### Table of Poisson's ratio, elastic constant C44 and longitudinal speed of sound: crystals that contain oxygen

For 6 crystals that contain oxygen, the Poisson's ratio, elastic constant C44 and longitudinal speed of sound below were computed with vdW-DF-C09 using SIESTA.

| crystal | structure | Poisson's ratio | C44 (GPa) | longitudinal speed of sound (km/s) |
|---|---|---|---|---|
| Sr3SiO | Pm-3m | 0.1845 | 42 | 5.259 |
| HfTiPb2O6 | P4/mmm | 0.2756 | 88 | 5.817 |
| LaScO3 | P-6m2 | 0.3612 | 23 | 6.226 |
| Li2VSbO6 | R-3 | 0.2424 | 114 | 7.722 |
| Li2SbPO6 | R-3 | 0.2409 | 137 | 7.949 |
| RuO2 | Pa-3 | 0.2818 | 178 | 8.258 |

Where the elastic constant C44 is higher, the longitudinal speed of sound tends to be higher too. The trend fails for Sr3SiO against LaScO3. With the higher elastic constant C44 (42 GPa against 23 GPa), Sr3SiO has the lower longitudinal speed of sound (5.259 km/s against 6.226 km/s). RuO2 has the highest elastic constant C44 in the table, 178 GPa, and LaScO3 the lowest, 23 GPa.